# Computed density, formation energy and mean nearest-neighbour distance of selected crystals of space group P4/mmm

The density, formation energy and mean nearest-neighbour distance of 9 crystals of space group P4/mmm were computed with VASP 6.6.1, using LDA, and are shown in the following table. Unlike the other columns, the mean atomic mass is taken from the formula, not from the calculations.

```
crystal       mean atomic mass (u)  density (g/cm³)  formation energy (eV/atom)  mean nearest-neighbour distance (Å)
La2ScTiO6                    46.66            6.350                     −3.6848                                 2.12
ScPb2BiO6                    76.43            9.165                     −1.8896                                 2.18
HfTaN2                       96.86           15.026                     −1.7512                                 2.20
Sr6SnPbO2                    88.36            5.715                     −1.7167                                 2.73
CsPbIBr2                    125.36            5.026                     −1.4170                                 3.17
Al2GaNi9                     54.33            8.514                     −0.4292                                 2.46
CsCu4Se3                     78.00            6.654                     −0.3829                                 2.53
Sn2Pb2Te2SeS                127.26            7.348                     −0.3425                                 3.03
Fe2Ni2Ir5Si                 121.83           16.580                     −0.0925                                 2.51
```

Of the crystals in the table, CsPbIBr2 has the largest mean nearest-neighbour distance (3.17 Å) and La2ScTiO6 the smallest (2.12 Å). On the whole, a higher mean atomic mass goes together with a larger mean nearest-neighbour distance in this table. The tendency does not hold for HfTaN2 and CsCu4Se3. With 96.86 u against 78.00 u, HfTaN2 has the higher mean atomic mass, but with 2.20 Å against 2.53 Å, its mean nearest-neighbour distance is smaller.